The following band gap, formation energy, transverse speed of sound and bulk modulus of 16 crystals that contain oxygen were calculated with VASP at the PBEsol level.

| crystal | structure | band gap (eV) | formation energy (eV/atom) | transverse speed of sound (km/s) | bulk modulus (GPa) |
|---|---|---|---|---|---|
| TaCuO3 | R-3c | 0.7 | -2.089 | 2.52 | 238 |
| Ti2O3 | R-3c | 0.0 | -3.039 | 4.37 | 233 |
| K2TaPO6 | Fm-3m | 2.8 | -2.280 | 5.05 | 220 |
| ZnSiO3 | Imm2 | 2.5 | -2.203 | 4.21 | 214 |
| Ca2SiGeO6 | Fm-3m | 2.1 | -2.656 | 5.48 | 211 |
| Sr2ScTaO6 | Amm2 | 1.4 | -3.244 | 3.51 | 157 |
| Ba2SbPO6 | Fm-3m | 1.9 | -2.232 | 3.41 | 153 |
| LaAl2Cu3O6 | C2/m | 2.0 | -2.094 | 3.21 | 145 |
| MgVO3 | Cmcm | 0.9 | -2.610 | 3.43 | 118 |
| Mg3ZnS2O2 | Cmmm | 2.2 | -1.535 | 4.21 | 97 |
| Rb2Hf2O5 | P4/mmm | 1.9 | -2.847 | 2.55 | 96 |
| Ca6Si2SO | C2/m | 0.6 | -1.251 | 3.09 | 51 |
| LiAsO3 | R-3c | 2.4 | -1.387 | 2.53 | 46 |
| K2MgO2 | Immm | 1.1 | -1.594 | 2.24 | 43 |
| ZnGeO2 | Pm | 1.7 | -1.220 | 1.89 | 31 |
| InNO3 | R3m | 2.2 | -0.566 | 1.14 | 17 |

Where the bulk modulus is higher, the transverse speed of sound is mostly higher too. Compare TaCuO3 with Mg3ZnS2O2: the bulk modulus is 238 GPa against 97 GPa, while the transverse speed of sound is 2.52 km/s against 4.21 km/s, so the transverse speed of sound of TaCuO3 is lower despite its higher bulk modulus. The transverse speeds of sound span 1.14 km/s (InNO3) to 5.48 km/s (Ca2SiGeO6). For the 3 crystals that contain silicon, the mean transverse speed of sound comes to 4.26 km/s, while the other crystals give 3.08 km/s.